Point defects in crystals that contain yttrium: maximum atomic spin moment and gap between filled and empty levels

Below are 10 point defects in crystals that contain yttrium. For each, maximum atomic spin moment and gap between filled and empty levels were computed with PBE in VASP.

```
crystal      crystal structure                                      defect  max. spin moment of an atom (μB)  gap between filled and empty levels (eV)
Cs2NaYF6                 Fm-3m                                     8.33% S                              0.51                                      0.42
Y2O3                     P-3m1                                     5.56% N                              0.51                                      0.25
LaYAl2O6                  Imm2                  Hg-doped, cell of 40 atoms                              0.20                                      0.12
YSc2Al2InN6                 P1  Sc vacancy (site 2 of 2), cell of 35 atoms                              0.48                                      0.06
LaYTa2O8                    C2                  Zr-doped, cell of 48 atoms                              0.45                                      0.05
YAlO3                     P3m1                                     4.76% N                              0.48                                      0.00
Y2Ge2O7                  Fd-3m                  Ga-doped, cell of 44 atoms                              0.06                                      0.00
YNbO4                     P2_1           Cu interstitial, cell of 25 atoms                              0.31                                      0.00
YNiO3                     Pnma                 Y vacancy, cell of 39 atoms                              0.57                                      0.00
YMn2O4                    C2/c                                      25% Fe                              4.39                                      0.00
```

Maximum atomic spin moment and gap between filled and empty levels show no clear relation in this table.